Computed elastic constant C44 and lattice parameter a of crystals of space group F-43m that contain ruthenium

This table collects calculated elastic constant C44 and lattice parameter a for 13 crystals of space group F-43m that contain ruthenium. The method throughout is PET-OMAD-S, and the program is UPET 0.3.1.

```json
[
  {"crystal": "MgZrGaRu", "C44 (GPa)": 59, "a (Å)": 6.42},
  {"crystal": "HfInIrRu", "C44 (GPa)": 116, "a (Å)": 6.40},
  {"crystal": "ZrAl2Ru", "C44 (GPa)": 76, "a (Å)": 6.32},
  {"crystal": "HfAl2Ru", "C44 (GPa)": 78, "a (Å)": 6.30},
  {"crystal": "TaAgPtRu", "C44 (GPa)": 118, "a (Å)": 6.28},
  {"crystal": "TaAlAgRu", "C44 (GPa)": 58, "a (Å)": 6.27},
  {"crystal": "HfAlIrRu", "C44 (GPa)": 113, "a (Å)": 6.22},
  {"crystal": "AlAgRuW", "C44 (GPa)": 46, "a (Å)": 6.20},
  {"crystal": "TiAlAgRu", "C44 (GPa)": 68, "a (Å)": 6.17},
  {"crystal": "TiTaCuRu", "C44 (GPa)": 46, "a (Å)": 6.17},
  {"crystal": "AlAgPtRu", "C44 (GPa)": 89, "a (Å)": 6.15},
  {"crystal": "TiAl2Ru", "C44 (GPa)": 95, "a (Å)": 6.11},
  {"crystal": "TiAlIrRu", "C44 (GPa)": 125, "a (Å)": 6.04}
]
```

Knowing the lattice parameter a of a crystal here tells one little about its elastic constant C44. A mean elastic constant C44 of 118 GPa is found for the 3 crystals that contain iridium, against 73 GPa for all other crystals in the table. The series TiAl2Ru 95 GPa, ZrAl2Ru 76 GPa, HfAl2Ru 78 GPa replaces one element by the next member of its group at each step. The elastic constant C44 does not move the same way throughout. TaAgPtRu and TaAlAgRu have nearly the same lattice parameter a (6.28 Å and 6.27 Å), but clearly different elastic constants C44: 118 GPa and 58 GPa.